Calculated defect formation energy and outward shift of the neighbours of antimony vacancies

The following table gives the defect formation energy and outward shift of the neighbours of 13 antimony vacancies, as calculated with PET-MAD-S 1.6 in UPET.

| crystal | crystal structure | defect | defect formation energy (eV) | mean outward shift of neighbours (Å) |
|---|---|---|---|---|
| InAu2Sn2Sb | P-4m2 | Sb vacancy, cell of 23 atoms | 0.185 | 0.03 |
| BiSb7 | R3m | Sb vacancy (site 1 of 3), cell of 31 atoms | 1.517 | -0.28 |
| GaInSb2 | R3m | Sb vacancy (next to 1 Ga and 3 In), cell of 27 atoms | 2.029 | -0.30 |
| In4Sb3As | P-43m | Sb vacancy, cell of 31 atoms | 2.444 | -0.04 |
| Ga5InSb4As2 | Cm | Sb vacancy (site 3 of 4), cell of 23 atoms | 2.483 | -0.09 |
| PtSb2 | Pa-3 | Sb vacancy, cell of 23 atoms | 2.555 | 0.00 |
| Ga2SbAs | R3m | Sb vacancy, cell of 51 atoms | 2.737 | -0.29 |
| InAlSb2 | P-4m2 | Sb vacancy, cell of 31 atoms | 2.806 | 0.00 |
| Ga6Sb5P | Cm | Sb vacancy (site 3 of 5), cell of 23 atoms | 3.040 | -0.23 |
| Tl3SbS3 | R3m | Sb vacancy, cell of 27 atoms | 3.215 | 1.12 |
| AlGa3Sb3As | R3m | Sb vacancy (site 3 of 3), −1.5% biaxial strain in the (0001) plane, cell of 31 atoms | 3.273 | -0.22 |
| AlGa3InSb5 | Imm2 | Sb vacancy (site 3 of 5), cell of 29 atoms | 3.274 | 0.00 |
| GaAlSb2 | Pm | Sb vacancy (site 3 of 6), cell of 23 atoms | 3.798 | -0.20 |

The largest outward shift of the neighbours in the table was found for the Sb vacancy in Tl3SbS3 (1.12 Å), the smallest for the Sb vacancy in GaInSb2 (-0.30 Å). Within this set of crystals, the outward shift of the neighbours and the defect formation energy showed no clear connection.

The defects were treated as neutral, and their energies referred to atoms exchanged with the pure elements.